## Values of volume per atom, elastic constant C33 and transverse speed of sound calculated for crystals of space group P-6m2

The volume per atom, elastic constant C33 and transverse speed of sound reported here for 12 crystals of space group P-6m2 are calculated values. They were obtained with SevenNet 0.13.0, using SevenNet-0.

```
crystal	volume per atom (Å³)	C33 (GPa)	transverse speed of sound (km/s)
NaLiHg	24.59	18.6	1.1
Ni2BiSb	18.56	151.4	1.7
Hf2V	19.54	163.8	1.3
AlCo2Ag	13.36	173.8	2.4
LiNi6P4	11.83	199.4	2.4
Cu5Pt3	14.17	278.7	1.5
YFeNiPt3	17.02	289.8	1.9
NiCuIr2	13.06	290.4	2.0
ZrTaSe2	22.69	335.2	1.9
Co4NiGe	11.29	410.7	2.4
HfVN2	10.25	530.5	2.8
TaWCN	11.00	633.1	2.6
```

- The transverse speed of sound is highest for HfVN2 (2.8 km/s) and lowest for NaLiHg (1.1 km/s).
- The transverse speeds of sound and volumes per atom in the table are broadly anticorrelated: crystals with a higher transverse speed of sound mostly show a smaller volume per atom.
- This trend is not followed by ZrTaSe2 and Cu5Pt3. For ZrTaSe2, the transverse speed of sound is 1.9 km/s and the volume per atom is 22.69 Å³, while for Cu5Pt3 they are 1.5 km/s and 14.17 Å³. Thus the transverse speed of sound of ZrTaSe2 is higher, but its volume per atom is larger.